# Crystals that contain iodine and their band gaps

This table contains 7 crystals that contain iodine. Their band gaps were computed with PBEsol+D3(BJ) in GPAW 26.7.0. Prior to these calculations, the structures were relaxed with PBE+D3(BJ). The mean atomic mass follows from the composition and is therefore not a calculated result.

\begin{tabular}{lrr}
\hline
crystal & band gap (eV) & mean atomic mass (u) \\
\hline
Au2IBr (Amm2) & 0.0 & 150 \\
TlI3 (I4/mmm) & 0.0 & 146 \\
Au2ICl (Amm2) & 0.0 & 139 \\
CdHgI2Br2 (P-4m2) & 1.2 & 121 \\
BiSbI3Cl3 (P3) & 2.1 & 102 \\
AgIO4 (I-42m) & 0.2 & 50 \\
Li4I2O (I4/mmm) & 4.2 & 43 \\
\hline
\end{tabular}

A larger band gap is in general accompanied by a lower mean atomic mass. An exception is formed by CdHgI2Br2 and AgIO4: CdHgI2Br2 has the larger band gap (1.2 eV against 0.2 eV), yet its mean atomic mass is higher (121 u against 50 u).